# Calculated electron affinity and band gap for films that contain oxygen

This covers 7 films that contain oxygen. For each one the table gives electron affinity and band gap, calculated with vdW-DF3-opt1 in Quantum ESPRESSO. The structures were relaxed first, with HSE06. These calculations used them as they were.

```
crystal,crystal structure,film,electron affinity (eV),band gap (eV)
MgTiO3(11-20),R3c,5.1 Å,3.4,3.44
HfGeO4(101),I4_1/a,8.8 Å,3.1,3.22
TiO2(110),Pbcn,10.5 Å,4.8,2.68
InBiO3(11-20),R3c,11.7 Å,3.9,2.43
Bi2SO2(001),Pnnm,7.6 Å,3.5,1.70
Zn2GaNO2(100),Cmc2_1,9.6 Å,4.4,1.39
Pb3O4(100),Pbam,17.0 Å,4.9,1.34
```

The largest electron affinity in the table belongs to Pb3O4(100) (4.9 eV). The smallest belongs to HfGeO4(101) (3.1 eV). If you sort by band gap, the electron affinity mostly drops as you go. A larger band gap tends to mean a smaller electron affinity. TiO2(110) and Bi2SO2(001) go against this. TiO2(110) has the larger band gap of the two (2.68 eV against 1.70 eV), but its electron affinity is larger: 4.8 eV against 3.5 eV.